Calculated band gap and effective electron mass of crystals of space group P-3m1

Here we look at 13 crystals of space group P-3m1. For each of them the table gives the band gap and effective electron mass, calculated with LDA in SIESTA. The crystal structures were relaxed beforehand with PBEsol, a different method from the one used for these values.

| crystal | band gap (eV) | electron mass (mₑ) |
|---|---|---|
| CdPb2Se3 | 0.38 | 0.212 |
| Mg2SnO3 | 0.57 | 0.486 |
| Sc2GaN3 | 0.67 | 0.382 |
| Sc2InN3 | 0.92 | 0.500 |
| Mg2HgO3 | 0.92 | 0.223 |
| Y2Se3 | 1.01 | 0.381 |
| ScIn2N3 | 1.24 | 0.158 |
| HfSn2O6 | 1.40 | 0.261 |
| HfTi2O6 | 1.46 | 1.097 |
| NaAgCl2 | 1.58 | 0.370 |
| Mg2CdO3 | 2.02 | 0.274 |
| Mg2ZnO3 | 3.17 | 0.309 |
| Zr2HfO6 | 3.31 | 0.806 |

If we compare the effective electron mass with the band gap, no clear pattern appears in this set of crystals. If we take the 3 crystals that contain hafnium, their mean effective electron mass is 0.721 mₑ. For the remaining crystals it is 0.330 mₑ.